## Maximum atomic spin moment and maximum gap near the Fermi level of point defects in crystals that contain silicon

For 16 point defects in crystals that contain silicon we calculated the maximum atomic spin moment and maximum gap near the Fermi level with LDA, using CP2K, and collected the results in the table below. Before these calculations, all structures had been relaxed with r2SCAN.

```
crystal     crystal structure                                      defect  max. spin moment of an atom (μB)  max. gap near the Fermi level (eV)
MnSiN2                 Pna2_1                  Sb-doped, cell of 32 atoms                              4.43                                0.62
Si2Ge3SnN8                 Pm  Ge vacancy (site 3 of 3), cell of 27 atoms                              1.04                                1.54
SiC                       R3m                   V-doped, cell of 70 atoms                              1.02                                1.38
MgSiN2                 Pna2_1                   V-doped, cell of 32 atoms                              1.02                                2.47
SiGe2Sn3N8                 Pm                                     16.7% V                              0.92                                1.18
Si5GeN8                    Pm   N vacancy (site 2 of 8), cell of 27 atoms                              0.51                                1.72
ZnAg2SiS4                  Pc                  As-doped, cell of 32 atoms                              0.48                                0.98
Si2SnN4                    Pm                  Sb-doped, cell of 28 atoms                              0.41                                0.76
ZnSiN2                 Pna2_1                  Sb-doped, cell of 32 atoms                              0.38                                2.10
Si3Ge3N8                 Imm2                   B-doped, cell of 28 atoms                              0.28                                1.41
TiSiC2                    R3m                   N-doped, cell of 48 atoms                              0.16                                0.38
ZnSiCl6                   R-3                Zn vacancy, cell of 31 atoms                              0.15                                2.36
SiGe5N8                   I-4                  Ga-doped, cell of 28 atoms                              0.14                                2.18
Ge2SiN4                 I-42d                  Ga-doped, cell of 28 atoms                              0.12                                2.53
Si4Ge                   I-4m2  Si vacancy (site 2 of 5), cell of 49 atoms                              0.01                                0.35
Zn3SiGe2N6               C2/m  Zn vacancy (site 2 of 2), cell of 35 atoms                              0.00                                1.45
```

Knowing the maximum atomic spin moment of a crystal in this table tells you little about its maximum gap near the Fermi level. The maximum atomic spin moment ranges from 0.00 μB for the Zn vacancy in Zn3SiGe2N6 to 4.43 μB for Sb-doped MnSiN2.